Elemental crystals and their maximum zone-centre phonon frequency without LO shift, minimum optical phonon frequency and density of states near the Fermi level

Below, 7 elemental crystals are listed together with their maximum zone-centre phonon frequency without LO shift, minimum optical phonon frequency and density of states near the Fermi level. All values were obtained from calculations with RPBE in SIESTA.

```
crystal  max. phonon at Γ, no LO shift (cm⁻¹)  min. optical phonon at Γ (cm⁻¹)  DOS within 0.2 eV of the Fermi level (states/eV per atom)
Pd                                      192.8                             68.0                                                        2.5
Ir                                      189.2                            106.5                                                        1.3
Ti                                      173.7                            122.7                                                        1.1
Zr                                      148.9                             75.5                                                        1.0
Ru                                      240.2                            186.6                                                        0.8
Li                                      322.9                            133.1                                                        0.5
Al                                      294.5                            132.4                                                        0.4
```

- With 2.5 states/eV per atom, the density of states near the Fermi level of Pd is the highest in the table. That of Al, 0.4 states/eV per atom, is the lowest.
- In most cases, the minimum optical phonon frequency is lower where the density of states near the Fermi level is higher.
- An exception is formed by Ru and Al: Ru has the higher density of states near the Fermi level (0.8 states/eV per atom against 0.4 states/eV per atom), yet its minimum optical phonon frequency is higher (186.6 cm⁻¹ against 132.4 cm⁻¹).